Calculated formation energy, mean nearest-neighbour distance, density and density of states near the Fermi level for crystals of two elements

These 15 crystals of two elements are listed with their formation energy, mean nearest-neighbour distance, density and density of states near the Fermi level, which we calculated with PBE in the unnamed code.

```
crystal     structure  formation energy (eV/atom)  mean nearest-neighbour distance (Å)  density (g/cm³)  DOS within 0.2 eV of the Fermi level (states/eV per atom)
CoF3             R-3c                      -1.718                                 1.91            3.897                                                       1.06
Ti2N           rutile                      -1.319                                 2.08            4.898                                                       0.50
FeO         rock salt                      -0.832                                 2.15            5.965                                                       0.67
NiGe             Pnma                      -0.306                                 2.35            7.944                                                       0.33
Fe3Si           Fm-3m                      -0.316                                 2.43            7.392                                                       0.76
Ga4Ni3           C2/m                      -0.284                                 2.44            7.291                                                       0.48
Al3Ni2          P-3m1                      -0.618                                 2.45            4.743                                                       0.27
Pd2Si    antifluorite                      -0.617                                 2.48            8.508                                                       0.60
MnNi3          P4/mmm                       0.021                                 2.49            8.686                                                       1.82
TiAs        NiAs type                      -0.916                                 2.61            5.738                                                       0.85
CoW           WC type                       0.229                                 2.63           14.895                                                       1.01
Ge2Sn            Pnnm                       0.280                                 2.65            6.020                                                       0.49
TiMo             R-3m                       0.177                                 2.70            7.322                                                       1.30
CaGa2        P6_3/mmc                      -0.524                                 2.79            4.604                                                       0.14
NbW              R-3m                       0.412                                 2.82           13.114                                                       1.16
```

The largest mean nearest-neighbour distance belongs to NbW, at 2.82 Å, and the smallest mean nearest-neighbour distance to CoF3, at 1.91 Å. As the mean nearest-neighbour distance goes up, the formation energy mostly goes up with it. TiAs breaks this: its mean nearest-neighbour distance is larger than that of NiGe, 2.61 Å against 2.35 Å, yet its formation energy is lower, -0.916 eV/atom against -0.306 eV/atom. CaGa2 and MnNi3 likewise go against the tendency. Although CaGa2 has a larger mean nearest-neighbour distance than MnNi3 (2.79 Å and 2.49 Å), the formation energy of CaGa2 is lower (-0.524 eV/atom and 0.021 eV/atom).

Volumes from PBE are usually slightly larger than measured ones, and densities correspondingly slightly lower.